**Volume per atom and band gap of crystals of space group R3m**

The table below lists the volume per atom and band gap of 11 crystals of space group R3m, which I calculated with AM05 in VASP 6.6.1. Measured band gaps are usually larger than those calculated with AM05.

```
crystal      volume per atom (Å³)  band gap (eV)
TaCrCN                        9.8          0.000
HfSiC2                       12.9          1.195
Pb7Se3S4                     27.0          0.263
TaVSiC                       12.6          0.000
Ga3In2Sb5                    31.2          0.000
ZrSiC2                       13.1          0.950
ZnCdO2                       14.0          0.000
Hf2Sn2Pb3C3                  21.1          0.000
LiAlTe2                      29.9          0.356
TiSiC2                       11.6          1.236
CaMgPI                       26.4          1.810
```

Along the series TiSiC2 1.236 eV, ZrSiC2 0.950 eV, HfSiC2 1.195 eV, only one element changes, moving down its group, but the band gap does not change in one direction throughout. Knowing the band gap of a crystal in this set tells me little about its volume per atom.